**Crystals that contain barium: shear modulus, mean nearest-neighbour distance and heat capacity at 300 K**

The shear modulus, mean nearest-neighbour distance and heat capacity at 300 K of 12 crystals that contain barium were calculated with PBEsol, using VASP, and are given in the table. Mean atomic mass is taken from the formula alone.

```
crystal    structure  shear modulus (GPa)  mean atomic mass (u)  mean nearest-neighbour distance (Å)  isobaric heat capacity at 300 K (J/(K·mol of atoms))
Ba2HfTiO6      Fm-3m               109.83                  59.7                                 2.17                                                 20.86
BaGaSnH         P3m1                32.50                  81.7                                 2.20                                                 20.21
BaPd2P2       I4/mmm                51.79                  82.4                                 2.59                                                 25.12
BaZn2P2       I4/mmm                34.46                  66.0                                 2.64                                                 24.02
BaAgTeF       P4/nmm                18.02                  97.9                                 2.75                                                 24.89
BaMg2BiAs       C2/m                27.84                  94.0                                 2.89                                                 24.19
BaMg2Sb2       P-3m1                25.76                  85.9                                 3.01                                                 24.23
Ba4SeS3        Pm-3m                25.12                  90.6                                 3.19                                                 24.59
Ba2TeSe       P4/mmm                19.98                 120.3                                 3.38                                                 25.10
BaSrTe2       P4/mmm                19.41                 120.0                                 3.40                                                 25.05
BaZn            R-3m                16.78                 101.4                                 3.45                                                 25.73
BaLi       CsCl type                 7.18                  72.1                                 3.75                                                 25.16
```

Heat capacity at 300 K tends to be higher where mean nearest-neighbour distance is larger. Compare BaMg2Sb2 and BaPd2P2. BaMg2Sb2 has a larger mean nearest-neighbour distance (3.01 Å vs 2.59 Å), but its heat capacity at 300 K is lower: 24.23 J/(K·mol of atoms) vs 25.12 J/(K·mol of atoms). The highest heat capacity at 300 K belongs to BaZn (25.73 J/(K·mol of atoms)), the lowest heat capacity at 300 K to BaGaSnH (20.21 J/(K·mol of atoms)).